Table of distance to the site's neighbours, substitution energy and change in volume per atom for point defects in crystals that contain tin

The data set covers 14 point defects in crystals that contain tin. For each crystal it gives distance to the site's neighbours, substitution energy and change in volume per atom, calculated with PBE+D3(BJ) using VASP 6.6.1.

| crystal | crystal structure | defect | mean distance to neighbours (Å) | substitution energy (eV) | change in volume (%) |
|---|---|---|---|---|---|
| NbSnS4 | P-3m1 | Te-doped, cell of 24 atoms | 2.8187 | 0.958 | 2.83 |
| ZrSn2Se2S4 | P3m1 | Nb-doped, cell of 36 atoms | 2.5633 | 1.957 | -1.50 |
| ZrSnSe2S2 | P3m1 | Bi-doped, cell of 24 atoms | 2.7355 | 1.104 | 1.25 |
| SnSe2 | CdI2 type | Ga-doped, cell of 27 atoms | 2.6508 | 0.667 | -2.66 |
| HfSnS4 | P2/m | Nb-doped, +1.5% biaxial strain in the (100) plane, cell of 24 atoms | 2.4875 | 1.791 | -0.38 |
| PtSnSe2S2 | P2/m | Rh-doped, cell of 24 atoms | 2.4553 | -0.157 | -2.78 |
| HfSn3Se6S2 | P3m1 | As-doped, cell of 36 atoms | 2.6896 | 2.116 | -1.56 |
| TiSnTe2S2 | P3m1 | Bi-doped, cell of 24 atoms | 2.6773 | 0.416 | 1.55 |
| ReMoSn2S8 | Pmm2 | Bi-doped, cell of 24 atoms | 2.7370 | 0.689 | 1.21 |
| TiSnSeS3 | P3m1 | Ta-doped, cell of 24 atoms | 2.5332 | 0.817 | 0.19 |
| ZrSnSe4 | P-3m1 | Ga-doped, cell of 24 atoms | 2.6243 | 0.546 | -2.88 |
| ZrSnSeS3 | P3m1 | Bi-doped, cell of 24 atoms | 2.7149 | 1.214 | 1.41 |
| Pt2SnSe6 | C2/m | Br-doped, cell of 27 atoms | 2.6749 | 0.574 | 0.45 |
| Sn3SeS5 | P3m1 | Te-doped, cell of 36 atoms | 2.8654 | 0.892 | 1.93 |

The distance to the site's neighbours ranges from 2.4553 Å for Rh-doped PtSnSe2S2 to 2.8654 Å for Te-doped Sn3SeS5. The changes in volume per atom mostly follow the distances to the site's neighbours. A crystal with a larger distance to the site's neighbours usually has a larger change in volume per atom. Ga-doped SnSe2 and Nb-doped HfSnS4 run against this tendency. The distance to the site's neighbours of Ga-doped SnSe2 is larger, at 2.6508 Å against 2.4875 Å. Yet its change in volume per atom is smaller, at -2.66 % against -0.38 %. As-doped HfSn3Se6S2 and Ta-doped TiSnSeS3 likewise break the pattern. The distance to the site's neighbours is larger for As-doped HfSn3Se6S2 (2.6896 Å) than for Ta-doped TiSnSeS3 (2.5332 Å). The change in volume per atom of As-doped HfSn3Se6S2 (-1.56 %) is still smaller than that of Ta-doped TiSnSeS3 (0.19 %).

The defects carry no charge. Atoms added or removed are taken from or given to the pure elements.